VASP 6.6.1 calculations at the PBE level were carried out for 15 crystals of space group R-3m, and the resulting density of states near the Fermi level, mean nearest-neighbour distance and density are tabulated below. The mean atomic mass is not a result of the calculations but follows directly from the formula.

<table>
<tr><th>crystal</th><th>DOS within 0.2 eV of the Fermi level (states/eV per atom)</th><th>mean atomic mass (u)</th><th>mean nearest-neighbour distance (Å)</th><th>density (g/cm³)</th></tr>
<tr><td>Mn2GaAg4Pb</td><td>0.364</td><td>102.28</td><td>2.763</td><td>9.20</td></tr>
<tr><td>Ca2Cd3Si</td><td>0.482</td><td>74.25</td><td>3.085</td><td>5.11</td></tr>
<tr><td>V3Sb2</td><td>0.872</td><td>79.27</td><td>2.664</td><td>7.30</td></tr>
<tr><td>AgBi2</td><td>0.485</td><td>175.28</td><td>3.105</td><td>10.59</td></tr>
<tr><td>La2AlAg5</td><td>0.558</td><td>105.52</td><td>2.927</td><td>7.66</td></tr>
<tr><td>Cu3Pt2</td><td>0.483</td><td>116.16</td><td>2.592</td><td>14.08</td></tr>
<tr><td>Al2Cu3Ir3</td><td>0.665</td><td>102.66</td><td>2.543</td><td>12.27</td></tr>
<tr><td>TiNbC2</td><td>0.320</td><td>41.20</td><td>2.198</td><td>6.37</td></tr>
<tr><td>Zn</td><td>0.285</td><td>65.38</td><td>2.657</td><td>6.96</td></tr>
<tr><td>Mg</td><td>0.397</td><td>24.30</td><td>3.184</td><td>1.76</td></tr>
<tr><td>ZnPbTe2</td><td>0.173</td><td>131.94</td><td>3.012</td><td>7.48</td></tr>
<tr><td>CuSn</td><td>0.377</td><td>91.13</td><td>2.780</td><td>7.86</td></tr>
<tr><td>ZrNb3C4</td><td>0.335</td><td>52.25</td><td>2.259</td><td>7.44</td></tr>
<tr><td>Hf2BO</td><td>0.304</td><td>95.95</td><td>2.336</td><td>12.21</td></tr>
<tr><td>MgPb</td><td>0.319</td><td>115.75</td><td>3.192</td><td>7.17</td></tr>
</table>

Crystals with a higher mean atomic mass tend to have a higher density as well. Against this trend, the density of ZnPbTe2 (7.48 g/cm³) is lower than that of Hf2BO (12.21 g/cm³), even though the mean atomic mass of ZnPbTe2 (131.94 u) is higher than that of Hf2BO (95.95 u). The lower density of ZnPbTe2 compared with Hf2BO, despite the heavier atoms of ZnPbTe2, results from its larger volume per atom, 29.306 Å³ against 13.046 Å³. Density being the mean atomic mass over the volume per atom, this difference in volume accounts for the result. MgPb and CuSn also depart from the tendency. Although a higher mean atomic mass is found for MgPb (115.75 u against 91.13 u), its density is lower, with 7.17 g/cm³ against 7.86 g/cm³ for CuSn. MgPb is the less dense of the two, although its atoms are heavier. This is explained by the room they take up: the volume per atom is 26.820 Å³ for MgPb against 19.256 Å³ for CuSn. Since density is the mean atomic mass divided by the volume per atom, the larger volume outweighs the heavier atoms. The 3 crystals that contain copper have a mean density of 11.40 g/cm³, the others one of 7.44 g/cm³. The highest density in the table is found for Cu3Pt2 (14.08 g/cm³), the lowest for Mg (1.76 g/cm³).